# Band gaps computed for crystals that contain lead

Below are calculated values of the band gaps for 16 crystals that contain lead, obtained with HSE06@PBE in GPAW. Before the calculations, the structures were relaxed with a different method, PBEsol. The mean atomic mass listed in the table is taken from the formula rather than from the calculations.

```
crystal        structure  band gap (eV)  mean atomic mass (u)
Si2GePbO8             C2          3.670                 38.67
SiGe2PbO8           P3m1          3.123                 42.38
ZrGePbO6              P2          3.876                 51.89
CaZrSnPbO6         F-43m          4.816                 55.32
Sr2ZrPbO6           Pmm2          2.284                 56.97
Zr2SnPbO6         P4/mmm          3.099                 60.44
SrHfSnPbO6        P4/mmm          3.765                 68.80
SiPb2N4            I-42d          0.521                 71.22
SnPbO3               R32          2.548                 74.78
BeCd2PbSe4          Pmm2          1.363                 94.61
Cs2Pb2Br3Cl3        Fmmm          2.095                102.63
Cs2Pb2IBr2Cl3       Fmmm          2.109                107.33
CsAgPb2Br6        P4/mmm          1.676                113.46
Tl2SnPbIBr5         Pmmm          0.885                126.11
CsPbI3              Pnma          3.098                144.16
Pb7Te6Se            C2/m          0.914                163.93
```

On the whole, crystals with a larger band gap tend to have a lower mean atomic mass, although the trend is not without exceptions. CsPbI3 and SiPb2N4 run against this tendency. Although the band gap of CsPbI3 is larger, 3.098 eV as against 0.521 eV, its mean atomic mass (144.16 u) is higher than that of SiPb2N4 (71.22 u).